Data set: elastic constant C44, density and Young's modulus of crystals that contain antimony

This data set contains 12 crystals that contain antimony. For each, the unnamed code with PBE provides the calculated elastic constant C44, density and Young's modulus.

| crystal | structure | C44 (GPa) | density (g/cm³) | Young's modulus (GPa) |
|---|---|---|---|---|
| AlSbO3 | cubic perovskite | 125.8 | 6.15 | 281.0 |
| Nb3Sb | Pm-3n | 70.0 | 8.96 | 213.4 |
| Al2Ga2SbAs3 | R3m | 32.3 | 4.46 | 89.6 |
| InCu2Sb | P-6m2 | 41.5 | 7.80 | 81.2 |
| InBSb2 | P-4m2 | 34.1 | 5.79 | 67.0 |
| GaIn2SbAs2 | P3m1 | 22.7 | 5.30 | 63.3 |
| In4SbP3 | P3m1 | 21.2 | 4.86 | 62.8 |
| GaInSb2 | R3m | 20.6 | 5.33 | 56.8 |
| In2SbAs | R3m | 19.0 | 5.36 | 54.1 |
| La2SbBrF2 | P4mm | 11.2 | 6.15 | 51.4 |
| InSb | wurtzite | 15.3 | 5.38 | 47.9 |
| TlSbO3 | R-3 | 1.8 | 5.92 | 27.5 |

In most cases, a crystal whose Young's modulus is higher also has a higher elastic constant C44. The tendency does not hold for Al2Ga2SbAs3 and InCu2Sb. Although Al2Ga2SbAs3 has a higher Young's modulus (89.6 GPa, against 81.2 GPa for InCu2Sb), its elastic constant C44 of 32.3 GPa is lower than the 41.5 GPa of InCu2Sb. TlSbO3 shows the lowest elastic constant C44 (1.8 GPa), while AlSbO3 shows the highest (125.8 GPa).